**Crystals of two elements: density of states near the Fermi level, formation energy, mean nearest-neighbour distance and density**

The table gives calculated density of states near the Fermi level, formation energy, mean nearest-neighbour distance and density for 11 crystals of two elements. The calculations were done in VASP 6.6.1 at the rSCAN level.

| crystal | structure | DOS within 0.2 eV of the Fermi level (states/eV per atom) | formation energy (eV/atom) | mean nearest-neighbour distance (Å) | density (g/cm³) |
|---|---|---|---|---|---|
| Ge3Pb | P3m1 | 0.145 | 0.22 | 2.5446 | 6.4 |
| Ag3As | P6_3/mmc | 0.172 | 0.11 | 2.6667 | 8.8 |
| Mg3Sn | Cu3Au type | 0.373 | −0.13 | 3.1487 | 3.6 |
| Mg3P | Cu3Au type | 0.373 | −0.15 | 2.9725 | 2.3 |
| PbSe | CsCl type | 0.377 | −0.42 | 3.2497 | 9.0 |
| Mg3Sb | Cu3Au type | 0.382 | −0.19 | 3.1633 | 3.6 |
| InSi | I-4m2 | 0.453 | 0.46 | 2.7700 | 5.6 |
| AgW3 | R-3m | 0.546 | 0.52 | 2.6554 | 17.2 |
| InFe3 | Cu3Au type | 0.574 | 0.14 | 2.6929 | 8.5 |
| LaAl2 | cubic Laves | 0.584 | −0.56 | 3.0387 | 4.8 |
| NiSb | zinc blende | 0.792 | 0.21 | 2.4484 | 6.6 |

Crystals with a higher formation energy mostly have a smaller mean nearest-neighbour distance. This does not hold for Mg3Sb and LaAl2, though: the formation energy of Mg3Sb is higher (−0.19 eV/atom compared with −0.56 eV/atom), yet its mean nearest-neighbour distance is larger than that of LaAl2 (3.1633 Å compared with 3.0387 Å). Likewise, for InSi and Ag3As the formation energy is higher for InSi (0.46 eV/atom against 0.11 eV/atom), but the mean nearest-neighbour distance does not go along with it: 2.7700 Å for InSi is larger than 2.6667 Å for Ag3As. The largest mean nearest-neighbour distance we found belongs to PbSe, at 3.2497 Å. The smallest belongs to NiSb, at 2.4484 Å.